The maximum gap near the Fermi level and maximum atomic spin moment of arsenic vacancies

For 9 arsenic vacancies, the table gives the maximum gap near the Fermi level and maximum atomic spin moment. These are calculated values, obtained with HSE06 in VASP. We took the structures as relaxed with r2SCAN and did not relax them again.

| crystal | crystal structure | defect | max. gap near the Fermi level (eV) | max. spin moment of an atom (μB) |
|---|---|---|---|---|
| AlAs | wurtzite | As vacancy, cell of 47 atoms | 1.2 | 0.1 |
| In5As4P | R3m | As vacancy (site 3 of 4), cell of 29 atoms | 0.3 | 0.1 |
| In6As5P | P3m1 | As vacancy (site 4 of 5), cell of 35 atoms | 0.3 | 0.1 |
| CaBe2As2 | P-3m1 | As vacancy, cell of 44 atoms | 1.1 | 0.1 |
| AlIn4As5 | Cm | As vacancy (site 3 of 5), cell of 29 atoms | 0.3 | 0.1 |
| AlInAs2 | R3m | As vacancy (next to 3 Al and 1 In), cell of 27 atoms | 0.8 | 0.1 |
| Al2In4SbAs5 | Cm | As vacancy (site 4 of 5), cell of 35 atoms | 0.7 | 0.0 |
| Al2AsP | P-4m2 | As vacancy, cell of 31 atoms | 0.6 | 0.0 |
| Al3SbAs2 | I-4m2 | As vacancy, cell of 29 atoms | 0.4 | 0.0 |

The 3 crystals that contain phosphorus have a mean maximum gap near the Fermi level of 0.4 eV, and the others one of 0.8 eV. In this table there is no clear relation between the maximum atomic spin moment and the maximum gap near the Fermi level.